## The effective electron mass, density, minimum optical phonon frequency and maximum zone-centre phonon frequency without LO shift of crystals that contain lead

We look at the effective electron mass, density, minimum optical phonon frequency and maximum zone-centre phonon frequency without LO shift of 9 crystals that contain lead. The numbers are calculated, not measured. The method is PBE, and the program is the unnamed code.

\begin{tabular}{lrrrrr}
\hline
crystal & structure & electron mass (mₑ) & density (g/cm³) & min. optical phonon at Γ (cm⁻¹) & max. phonon at Γ, no LO shift (cm⁻¹) \\
\hline
Ti2SnPb3O9 & P4/mmm & 0.737 & 8.3 & -210.17 & 725.37 \\
ZrTi2Pb3O9 & P4/mmm & 0.766 & 7.9 & -232.43 & 704.20 \\
SrZrSnPbO6 & I-4 & 0.427 & 7.1 & -86.53 & 742.07 \\
ZnPb2Se2S & I-4m2 & 0.544 & 5.6 & -36.50 & 224.38 \\
MgZn2PbTe4 & P-4m2 & 0.237 & 5.2 & 14.30 & 265.87 \\
Cs2RbPb3I9 & P-3m1 & 0.179 & 4.5 & -27.08 & 119.00 \\
Cs2LiPb3I9 & P-3m1 & 0.187 & 4.3 & -151.33 & 120.03 \\
K2SnPbI6 & P4/mmm & 0.141 & 3.8 & -48.11 & 112.34 \\
K2SnPbBr6 & P4/mmm & 0.181 & 3.5 & -52.25 & 150.94 \\
\hline
\end{tabular}

The effective electron mass and the density tend to go together. A larger effective electron mass mostly comes with a higher density. An exception appears with ZrTi2Pb3O9 and Ti2SnPb3O9. Of the two, ZrTi2Pb3O9 has the larger effective electron mass: 0.766 mₑ versus 0.737 mₑ. Its density, however, is lower: 7.9 g/cm³ versus 8.3 g/cm³.

The density is highest for Ti2SnPb3O9 (8.3 g/cm³). It is lowest for K2SnPbBr6 (3.5 g/cm³). Split the table into two groups. The 3 crystals that contain oxygen average 7.8 g/cm³ in density. The rest average 4.5 g/cm³.

Negative values in the phonon table are not physical frequencies. They represent imaginary frequencies. An imaginary frequency tells us that the structure cannot remain stable as it is. Calculations of this kind do not show whether all of these crystals can be made. Some of them exist only on paper.